### Computed volume per atom, birefringence and minimum direct gap for a set of crystals that contain barium

The volume per atom, birefringence and minimum direct gap given below for 11 crystals that contain barium were obtained from r2SCAN+D3(BJ) calculations performed with the unnamed code.

| crystal | structure | volume per atom (Å³) | birefringence, extraordinary less ordinary index | minimum direct gap (eV) |
|---|---|---|---|---|
| BaYSe2F | P4/mmm | 26.8 | -0.3177 | 2.219 |
| BaClF | P4/nmm | 23.1 | -0.0116 | 5.931 |
| Ba2SnO4 | I4/mmm | 16.3 | 0.0297 | 3.876 |
| Ba2LaSbO6 | Fm-3m | 16.1 | 0.0000 | 4.959 |
| BaBiAsO6 | P312 | 15.3 | -0.2743 | 2.343 |
| Ba2SiGeN4 | I-4 | 14.9 | -0.1020 | 3.020 |
| Ba2YSbO6 | Fm-3m | 14.9 | 0.0000 | 4.864 |
| Ba2GeO4 | I4/mmm | 14.7 | -0.0236 | 3.658 |
| Ba2LuSbO6 | Fm-3m | 14.5 | 0.0000 | 4.508 |
| BaTiF6 | R-3m | 14.1 | 0.0421 | 5.174 |
| Ba2SiO4 | I4/mmm | 13.8 | -0.0368 | 3.647 |

As a rule, though not in every case, the minimum direct gap is larger for crystals whose birefringence is higher. Ba2SnO4 and BaClF depart from this trend: Ba2SnO4 has the higher birefringence (0.0297 against -0.0116), yet its minimum direct gap is smaller (3.876 eV against 5.931 eV). BaTiF6 shows the highest birefringence of all entries, 0.0421. At the other end of the range lies BaYSe2F, with -0.3177.